## Calculated band gap, work function and mean nearest-neighbour distance of films that contain oxygen

For 14 films that contain oxygen, the band gap, work function and mean nearest-neighbour distance were calculated with PBEsol using the unnamed plane-wave code, and the results are collected below.

```
crystal            crystal structure                    film  band gap (eV)  work function (eV)  mean nearest-neighbour distance (Å)
Sr2FeClO3(100)                P4/nmm                   5.8 Å           0.00                3.17                               2.2106
Ca3V3S2O7(100)                     –   8 Å, S at the surface           0.00                4.80                               1.9792
Sr2CoCu2S2O2(100)             I4/mmm                   7.6 Å           0.00                3.88                               2.1761
Zn2CuPbO4(110)                     –  8 Å, Pb at the surface           0.00                4.54                               1.9033
SbO2(001)                       C2/c                  11.8 Å           0.00                5.33                               1.9734
Nd2CuO4(100)                  I4/mmm                   3.9 Å           0.00                4.07                               2.0753
AlWO4(010)                    P2_1/c                   9.0 Å           0.00                4.68                               1.8457
Sr2Ca2BiSbO(100)                I4mm                   7.1 Å           0.00                3.31                               2.7193
RuWO4(010)                      Cmmm                  10.2 Å           0.00                5.20                               1.9381
Ca4Bi2O(100)                  I4/mmm                  11.7 Å           0.00                3.32                               2.6691
ZrHfCO(11-20)                    R3m                   8.1 Å           0.00                3.34                               2.1767
VO2(100)                           –   9 Å, O at the surface           0.00                5.70                               1.8254
TiVO4(010)                        Pc                   4.6 Å           0.00                5.17                               1.7908
IrO2(110)                   I4_1/amd                   4.1 Å           0.00                5.25                               1.9093
```

Across the table, a larger mean nearest-neighbour distance generally occurs with a smaller work function. The trend does not hold for SbO2(001) and AlWO4(010), among others: SbO2(001) has the larger mean nearest-neighbour distance of the two (1.9734 Å against 1.8457 Å) but a larger work function (5.33 eV against 4.68 eV). The comparison of Ca3V3S2O7(100) with Zn2CuPbO4(110) also runs against the tendency. Ca3V3S2O7(100) has a larger mean nearest-neighbour distance, 1.9792 Å compared with 1.9033 Å, while its work function, 4.80 eV, is larger than that of Zn2CuPbO4(110), 4.54 eV.